The table below lists the effective electron mass, lattice parameter b and volume per atom of 12 crystals of space group Pm that contain sulfur, as calculated with LDA in VASP.

| crystal | electron mass (mₑ) | b (Å) | volume per atom (Å³) |
|---|---|---|---|
| Th2Se3S3 | 0.51 | 4.16 | 26.09 |
| Mg3Zn5S8 | 0.19 | 3.82 | 19.84 |
| Mg3Cd5S8 | 0.17 | 4.05 | 23.24 |
| Mg3Cd4HgS8 | 0.16 | 4.06 | 23.33 |
| Zn5Cd3S8 | 0.15 | 3.85 | 20.56 |
| MgZnCd4S6 | 0.15 | 4.00 | 22.70 |
| Zn8Cd2TeSe4S5 | 0.12 | 3.94 | 21.69 |
| MgZnCd4Se3S3 | 0.11 | 4.08 | 24.30 |
| Zn8Cd2Te3Se4S3 | 0.09 | 4.04 | 23.27 |
| MgZnCd4Se5S | 0.09 | 4.16 | 25.42 |
| Zn8Cd2Te5Se4S | 0.08 | 4.14 | 25.10 |
| Cd4TeSe2S | 0.05 | 4.29 | 27.79 |

The volume per atom is largest for Cd4TeSe2S, with 27.79 Å³, and smallest for Mg3Zn5S8, with 19.84 Å³. As a rule, those crystals whose lattice parameter b is larger also have a volume per atom that is larger. An exception is Mg3Cd5S8 compared with Zn8Cd2Te3Se4S3. Its lattice parameter b is larger: 4.05 Å versus 4.04 Å. Its volume per atom is smaller: 23.24 Å³ versus 23.27 Å³. Those 7 crystals in the table that contain selenium average 24.81 Å³ in volume per atom, while the others average 21.93 Å³.

Volumes calculated with LDA tend to be slightly smaller than measured ones, so the densities are slightly too high. Whether each of these crystals can actually be made is not settled by such calculations, and some are known only on paper.